### Table of Fermi velocity and density for a set of elemental crystals

Calculations with revPBE+D3(BJ) in CP2K 2026.2 have now been completed for 8 elemental crystals, and the table presents the resulting Fermi velocity and density.

| crystal | structure | mean Fermi velocity (×10⁵ m/s) | density (g/cm³) |
|---|---|---|---|
| Au | fcc | 13.45 | 19.35 |
| Tl | hcp | 11.01 | 11.48 |
| Ag | fcc | 14.46 | 10.79 |
| Ag | hcp | 13.21 | 10.75 |
| Sn | fcc | 15.59 | 7.43 |
| In | hcp | 13.27 | 7.29 |
| La | hcp | 3.87 | 6.31 |
| Al | fcc | 14.82 | 2.97 |

The highest Fermi velocity in the table belongs to Sn (15.59 ×10⁵ m/s), the lowest to La (3.87 ×10⁵ m/s). No clear relation between density and Fermi velocity is apparent in this table. Averaged over the 4 crystals that have the hcp structure, the Fermi velocity is 10.34 ×10⁵ m/s. For the remaining crystals the mean is 14.58 ×10⁵ m/s.